Ionisation energy, electron affinity and band gap in films with (110) faces from calculations

The table below gives the ionisation energy, electron affinity and band gap for 14 films with (110) faces. All numbers come from PBE calculations run in VASP. These calculations start from structures that had already been relaxed with PBEsol.

```
crystal       crystal structure              film  ionisation energy (eV)  electron affinity (eV)  band gap (eV)
NaLiCl2(110)             P4/mmm             8.1 Å                     6.7                   1.392           5.34
AlN(110)            zinc blende             9.3 Å                     5.7                   3.075           2.59
ZnGeP2(110)               I-42d             3.8 Å                     5.7                   4.352           1.31
GaCuSe2(110)              I-42d             3.9 Å                     5.5                   3.669           1.88
BP(110)             zinc blende            20.8 Å                     5.5                   5.112           0.35
MgSiN2(110)               I-42d            14.7 Å                     5.3                   2.550           2.75
CdTe(110)           zinc blende            11.4 Å                     5.2                   3.876           1.35
ZnSe2(110)                 Pa-3             8.8 Å                     5.2                   4.228           0.92
SiC(110)            zinc blende  12.3 Å, H-capped                     5.1                   3.274           1.81
HgTe(110)           zinc blende             4.6 Å                     4.9                   3.646           1.30
InAs(110)           zinc blende             8.6 Å                     4.9                   4.015           0.87
PbS(110)              rock salt             8.3 Å                     4.5                   3.257           1.29
SiGe(110)           zinc blende   9.8 Å, H-capped                     4.5                   3.439           1.09
SrTe(110)             rock salt            14.0 Å                     4.1                   2.647           1.50
```

When the band gap is larger, the electron affinity is usually smaller. One exception can be seen when GaCuSe2(110) is compared with PbS(110). GaCuSe2(110) has the larger band gap, 1.88 eV against 1.29 eV. But its electron affinity is larger, 3.669 eV against 3.257 eV. Likewise, ZnGeP2(110) and SiGe(110) go against the tendency. The band gap is larger for ZnGeP2(110) (1.31 eV) than for SiGe(110) (1.09 eV). The electron affinity of ZnGeP2(110) (4.352 eV) is nevertheless larger than that of SiGe(110) (3.439 eV). Among these crystals, the electron affinity is largest for BP(110), with 5.112 eV. It is smallest for NaLiCl2(110), with 1.392 eV.